In the table that follows, 9 crystals of three elements are listed together with their degree of spin polarisation near the Fermi level and maximum atomic spin moment. These values were not measured but calculated, with revPBE in PySCF 2.15.1. Relaxation of the crystal structures had been carried out earlier, with PBEsol. The mean atomic mass was derived from the formula of each crystal rather than from the calculations.

| crystal | structure | degree of spin polarisation (%) | max. spin moment of an atom (μB) | mean atomic mass (u) |
|---|---|---|---|---|
| HfCoSi | half-Heusler | 28 | 0.451 | 89 |
| MnMo3P4 | P-6m2 | 9 | 0.984 | 58 |
| SrCoO3 | cubic perovskite | 75 | 1.874 | 39 |
| Fe2Co3Ni3 | P-4m2 | 57 | 2.871 | 58 |
| TbZn2Ga | Heusler | 64 | 6.495 | 90 |
| GdNi3B | Pm-3m | 9 | 7.031 | 69 |
| GdRh3B | Pm-3m | 1 | 7.038 | 95 |
| GdPd3B | Pm-3m | 3 | 7.057 | 97 |
| Gd2AuSn4 | P-4m2 | 3 | 7.120 | 141 |

As a tendency, the maximum atomic spin moment increased along with the mean atomic mass across the table. This did not hold for HfCoSi and Fe2Co3Ni3. The mean atomic mass of HfCoSi was higher (89 u against 58 u), while its maximum atomic spin moment was smaller (0.451 μB against 2.871 μB).